Below are 14 crystals that contain silicon with their formation energy, volume per atom and density of states near the Fermi level. All values were calculated with PBEsol using GPAW.

| crystal | structure | formation energy (eV/atom) | volume per atom (Å³) | DOS within 0.2 eV of the Fermi level (states/eV per atom) |
|---|---|---|---|---|
| SiGeC | Imma | 0.691 | 14.8 | 0.153 |
| CdCuSi | Fmmm | 0.163 | 15.7 | 0.332 |
| Na6SiS | P-6m2 | -0.272 | 25.0 | 0.268 |
| LaCu2Si | R-3m | -0.416 | 18.1 | 0.575 |
| CoRuSi4 | R-3m | -0.433 | 13.7 | 0.347 |
| Ti2NiWSi4 | Pm | -0.459 | 13.7 | 0.476 |
| Ti2ZnSi | Pmmm | -0.461 | 14.4 | 0.773 |
| TiNiSiGe | Pmn2_1 | -0.488 | 13.5 | 0.335 |
| HfTaSi4 | Amm2 | -0.495 | 15.3 | 0.441 |
| CoPt2Si6 | Immm | -0.531 | 14.8 | 0.165 |
| YZnSi | P-62m | -0.585 | 18.5 | 0.632 |
| YNbBe2Si2 | P-3m1 | -0.601 | 14.6 | 0.205 |
| ZrSiGe | F222 | -0.649 | 16.9 | 0.334 |
| Zr2TiWSi4 | Pm | -0.686 | 15.7 | 0.536 |

The largest volume per atom in the table belongs to Na6SiS (25.0 Å³), the smallest to TiNiSiGe (13.5 Å³). Knowing the volume per atom of a crystal in this table says little about its density of states near the Fermi level. Compare Ti2ZnSi and YNbBe2Si2: volume per atom 14.4 Å³ and 14.6 Å³, density of states near the Fermi level 0.773 states/eV per atom and 0.205 states/eV per atom. Similar in one, clearly apart in the other.